Each row of the table is one of 13 crystals that contain zinc. The columns give the elastic constant C12 and Poisson's ratio from PET-OMAD-S calculations. UPET was used for all of them.

| crystal | C12 (GPa) | Poisson's ratio |
|---|---|---|
| Zn3Hg3TeS5 (P3m1) | 48.4 | 0.35 |
| Zn4C3 (R-3m) | 114.2 | 0.42 |
| TiZnCuAgS4 (I-4) | 71.3 | 0.38 |
| ZnAg2SnS4 (I-42m) | 54.6 | 0.36 |
| ZnCdO2 (R3m) | 88.3 | 0.40 |
| Zn3GaN (Pm-3m) | 92.1 | 0.44 |
| ZnGeAs2 (I-42d) | 50.8 | 0.26 |
| ZnSe (wurtzite) | 49.1 | 0.30 |
| ZnHgS2 (P6_3mc) | 50.2 | 0.34 |
| Cu2ZnSnS4 (I-42m) | 66.5 | 0.34 |
| ZnInSbTe (R3m) | 28.3 | 0.28 |
| Zn2AgAu (Heusler) | 114.8 | 0.40 |
| CaZnC2O6 (R-3) | 86.4 | 0.33 |

Of all crystals in the table, Zn3GaN has the highest Poisson's ratio, at 0.44. The lowest Poisson's ratio belongs to ZnGeAs2, at 0.26. A higher elastic constant C12 usually means a higher Poisson's ratio in this table. The link is a tendency, not an exact one. Compare ZnGeAs2 with Zn3Hg3TeS5. The elastic constant C12 of ZnGeAs2 is higher, 50.8 GPa against 48.4 GPa. But the Poisson's ratio of ZnGeAs2 is lower, 0.26 against 0.35. Keep one limit in mind. Such calculations cannot show that every crystal here can be made. Some have only been described on paper.